Calculated with SevenNet-0 in SevenNet 0.13.0, the elastic constant C33 and Young's modulus of 12 crystals that contain phosphorus are collected in the table below.

\begin{tabular}{lrr}
\hline
crystal & C33 (GPa) & Young's modulus (GPa) \\
\hline
Ga2In3P5 (R3m) & 102.5 & 69.5 \\
AlGa2PN2 (I-4m2) & 128.3 & 115.9 \\
LuScPCl (R3m) & 44.2 & 59.1 \\
Hf2Ru2AsP (P-6) & 230.2 & 110.5 \\
AlInAsP (P3m1) & 113.6 & 69.8 \\
CdGeP2 (I-42d) & 76.0 & 55.4 \\
CdSiP2 (I-42d) & 80.0 & 64.3 \\
CoNiAsP (P-3m1) & 184.8 & 88.6 \\
NbP (I4\_1md) & 229.3 & 182.7 \\
TaNbP2 (P-3m1) & 246.8 & 125.6 \\
Al6AsP5 (P3m1) & 146.7 & 87.0 \\
FeCo2MoP2 (P-62m) & 209.1 & 123.6 \\
\hline
\end{tabular}

Where the Young's modulus is higher, the elastic constant C33 tends to be higher too. One exception is AlGa2PN2: its Young's modulus is higher than that of CoNiAsP (115.9 GPa against 88.6 GPa), yet its elastic constant C33 is lower (128.3 GPa against 184.8 GPa). Young's modulus ranges from 55.4 GPa for CdGeP2 to 182.7 GPa for NbP.